For 11 films with (100) faces, mean nearest-neighbour distance and density of states near the Fermi level were calculated with LDA, using VASP. The table gives the results.

```
crystal	crystal structure	film	mean nearest-neighbour distance (Å)	DOS within 0.2 eV of the Fermi level (states/eV per atom)
Ag3Sn(100)	Pmmn	9.5 Å	2.87	0.24
Zr6CN5(100)	C2/m	4.8 Å	2.21	0.46
NiCu4(100)	C2/m	10.7 Å	2.43	0.48
Sn(100)	I4_1/amd	17.3 Å	2.95	0.48
TiSi(100)	Pnma	12.8 Å	2.43	0.54
WP(100)	Pnma	5.7 Å	2.42	0.55
VO2(100)	rutile	13.6 Å	1.83	0.71
Ta2NbAl9(100)	C2/m	8.5 Å	2.67	0.73
Zr4ZnPt(100)	C2/m	21.4 Å	2.80	1.01
Co3Pd4(100)	C2/m	5.2 Å	2.49	1.27
TaWMo(100)	Fmm2	4.7 Å	2.52	1.40
```

No clear link between density of states near the Fermi level and mean nearest-neighbour distance appears here.